**Point defects in crystals that contain aluminium: change in volume per atom, substitution energy and distance to the site's neighbours**

What follows is a table of 14 point defects in crystals that contain aluminium. The change in volume per atom, substitution energy and distance to the site's neighbours in it were calculated at the r2SCAN+D3(BJ) level with the unnamed plane-wave code.

```
crystal       crystal structure                      defect  change in volume (%)  substitution energy (eV)  mean distance to neighbours (Å)
YSc3AlN5                    R3m   C-doped, cell of 30 atoms                 0.763                     4.428                            2.334
Al4Ga2P3N3                 P3m1  In-doped, cell of 48 atoms                 1.031                     1.268                            2.412
AlP                 zinc blende   V-doped, cell of 54 atoms                 0.146                     1.280                            2.377
Al4As3P                    Amm2  Hg-doped, cell of 64 atoms                 0.600                     2.421                            2.575
AlCuSe2                   I-42d   S-doped, cell of 32 atoms                -1.017                    -0.529                            2.280
Y3Al2GaIn2N8                 Cm  Zr-doped, cell of 32 atoms                -1.735                    -0.005                            2.248
ThAl2Au2                 P4/nmm  Cd-doped, cell of 30 atoms                 0.826                     1.671                            2.652
MgAl2O4                    Cmcm  Se-doped, cell of 70 atoms                 3.333                     8.337                            2.256
Al2Au              antifluorite  Cu-doped, cell of 48 atoms                -0.806                     0.866                            2.485
La3AlO                    Pm-3m   N-doped, cell of 40 atoms                 0.477                     2.751                            2.489
TiNbAl6                    C2/m  Ge-doped, cell of 24 atoms                -0.411                     0.132                            2.808
LaAlO3                     R-3c  Ga-doped, cell of 40 atoms                 1.056                     3.390                            1.949
TaAl4Ir5                 P4/mmm  Nb-doped, cell of 40 atoms                 0.027                     0.037                            2.854
Al2GaTe3                   C2/m  Cd-doped, cell of 36 atoms                 0.432                     0.757                            2.803
```

Looking down the columns, crystals with a larger change in volume per atom usually also show a higher substitution energy. Compare In-doped Al4Ga2P3N3 with N-doped La3AlO. Although In-doped Al4Ga2P3N3 has the larger change in volume per atom, 1.031 % against 0.477 %, its substitution energy of 1.268 eV is lower than that of N-doped La3AlO, 2.751 eV. The defect energies are for neutral defects, with atoms taken from or given to the pure elements.